## Sheets that contain gallium: band gap and ionisation energy

Here we look at 6 sheets that contain gallium. Their band gap and ionisation energy were calculated with r2SCAN+rVV10 in VASP and are given in the table. The calculations start from structures that had already been relaxed with PBE+D3(BJ).

```
crystal                             form  band gap (eV)  ionisation energy (eV)
GaTe       turned 180°, Te over a hollow            1.1                   5.030
GaSe                            3 layers            1.7                   5.571
Ga2SeS                          4 layers            1.8                   5.626
GaInTe2                     single layer            1.8                   5.654
Ga2InSe2S                   single layer            2.3                   6.189
LiGaCl4                         2 layers            3.7                   8.118
```

The ionisation energy and the band gap mostly rise together here. The largest band gap belongs to LiGaCl4 (3.7 eV). The smallest band gap belongs to GaTe (1.1 eV).